Calculated values of surface energy and mean nearest-neighbour distance for 8 films that contain magnesium follow. All runs used PET-MAD-S 1.6 in UPET.

```
crystal	crystal structure	film	surface energy (J/m²)	mean nearest-neighbour distance (Å)
MgGeO3(0001)	R-3	18.6 Å	1.128	1.89
MgZn3O4(11-20)	P3m1	6.5 Å	1.251	1.90
MgCd3O4(010)	Cm	5.3 Å	1.052	2.03
MgCd3Se2S2(010)	Cm	8.4 Å	0.440	2.48
Mg3TeSeS(100)	Imm2	10.7 Å	0.490	2.52
Mg2Cu(010)	Fddd	8.9 Å	1.126	2.59
Mg3Ru2(001)	P4_132	5.2 Å	1.589	2.61
SrMg2(10-10)	P6_3/mmc	16.7 Å	0.577	3.34
```

Across these entries, mean nearest-neighbour distance and surface energy vary without a clear connection. The mean nearest-neighbour distance is largest for SrMg2(10-10) (3.34 Å) and smallest for MgGeO3(0001) (1.89 Å). Mg2Cu(010) and Mg3Ru2(001) have nearly the same mean nearest-neighbour distance (2.59 Å and 2.61 Å) but clearly different surface energy: 1.126 J/m² against 1.589 J/m².